### Computed change in volume per atom and distance to the site's neighbours in point defects in crystals that contain aluminium

For 14 point defects in crystals that contain aluminium, the change in volume per atom and distance to the site's neighbours were calculated with rev-vdW-DF2, using VASP. The values are collected below.

```
crystal,crystal structure,defect,change in volume (%),mean distance to neighbours (Å)
AlAgSb2Te5,P3m1,"Sn-doped, cell of 36 atoms",1.4,3.0634
Al,fcc,3.7% In,2.4,2.9303
AlPS4,I222,25% I,14.3,2.8593
AlGaIn2Te4,P3m1,"Ge-doped, cell of 32 atoms",0.1,2.7511
AlGe2SbTe5,P3m1,"P-doped, cell of 36 atoms",-2.6,2.7228
Al4TeSe2S,P3m1,"Bi-doped, cell of 32 atoms",2.4,2.6860
AlInTeSe,P3m1,12.5% Sb,1.0,2.6617
ScAlSe3,P3m1,"Cd-doped, cell of 35 atoms",1.4,2.6377
Nb2Al3Cu,P6_3/mmc,25% Pd,0.8,2.5212
AlCo,CsCl type,25% Ru,5.0,2.4964
Mg2Al2Se5,P-3m1,"Zn-doped, cell of 36 atoms",-0.3,2.4735
AlB3N4,Pm,"Hg-doped, cell of 32 atoms",5.3,2.1940
Al2B3N5,Cm,6.67% C,0.7,1.5514
AlBN2,Cm,"C-doped, cell of 32 atoms",1.4,1.5432
```

The distance to the site's neighbours ranges from 1.5432 Å for C-doped AlBN2 up to 3.0634 Å for Sn-doped AlAgSb2Te5. Sorted by distance to the site's neighbours, the crystals show no clear pattern in their changes in volume per atom.